Density of states near the Fermi level, Drude plasma energy and formation energy for crystals that contain tantalum

Covered here: 6 crystals that contain tantalum, each with its density of states near the Fermi level, Drude plasma energy and formation energy as calculated by PBE in GPAW.

| crystal | structure | DOS within 0.2 eV of the Fermi level (states/eV per atom) | Drude plasma energy (eV) | formation energy (eV/atom) |
|---|---|---|---|---|
| TaNbGe | P3m1 | 0.537 | 4.424 | 0.04 |
| TiTaGe2 | R-3m | 0.616 | 4.122 | -0.21 |
| TaMoN | R3m | 0.622 | 4.626 | -0.48 |
| TaRe | P4/nmm | 0.671 | 4.819 | -0.15 |
| TaNbGe2 | R-3m | 0.676 | 4.795 | 0.00 |
| TaPtRu2 | Heusler | 1.359 | 5.003 | -0.06 |

Density of states near the Fermi level and Drude plasma energy tend to rise together here: where the density of states near the Fermi level is higher, the Drude plasma energy is usually higher too. Consider TiTaGe2 and TaNbGe. Although the density of states near the Fermi level of TiTaGe2 is higher (0.616 states/eV per atom against 0.537 states/eV per atom), its Drude plasma energy is lower: 4.122 eV against 4.424 eV.

Crystals that contain germanium, 3 in all, reach a mean Drude plasma energy of 4.447 eV. The remaining ones come to 4.816 eV. Values of Drude plasma energy range from 4.122 eV for TiTaGe2 up to 5.003 eV for TaPtRu2.